All values in the table come from MACE-MPA-0+D3(BJ) calculations in MACE, and they cover the outward shift of the neighbours, defect formation energy and maximum shift of a host atom of 8 point defects in crystals that contain cadmium.

```
crystal        crystal structure                                      defect  mean outward shift of neighbours (Å)  defect formation energy (eV)  max. shift of a host atom (Å)
Zn4CdS5                      R3m  Zn vacancy (site 4 of 4), cell of 29 atoms                                -0.051                          3.96                           0.14
Zn2CdO3                     P3m1  Cd vacancy (site 2 of 2), cell of 35 atoms                                 0.038                          3.94                           0.27
MnCd4S5                      R3m  Cd vacancy (site 4 of 4), cell of 29 atoms                                -0.176                          2.86                           0.26
CsYCdSe3                    Cmcm  Se vacancy (4-fold site), cell of 35 atoms                                -0.253                          2.73                           0.65
Zn2CdHg3Se3S3               P31m         Hg-on-Se antisite, cell of 36 atoms                                 0.030                          2.44                           0.88
Zn2CdS3                     P3m1   S vacancy (site 4 of 6), cell of 35 atoms                                -0.318                          2.35                           0.52
CdHgS2                      P3m1  Hg vacancy (site 2 of 3), cell of 35 atoms                                -0.259                          2.05                           0.27
CdAg2GeTe4                   I-4  Ag vacancy (site 1 of 2), cell of 31 atoms                                -0.310                          0.20                           0.35
```

The Cd vacancy in Zn2CdO3 has the largest outward shift of the neighbours in the table, at 0.038 Å, and the S vacancy in Zn2CdS3 the smallest, at -0.318 Å. There is a tendency for a larger outward shift of the neighbours to come with a higher defect formation energy. Against this, the Hg-on-Se antisite in Zn2CdHg3Se3S3 has a larger outward shift of the neighbours than the Cd vacancy in MnCd4S5 (0.030 Å against -0.176 Å), while its defect formation energy is lower: 2.44 eV against 2.86 eV. For the defects, I assumed neutral charge, with energies given for exchange of atoms with the pure elements.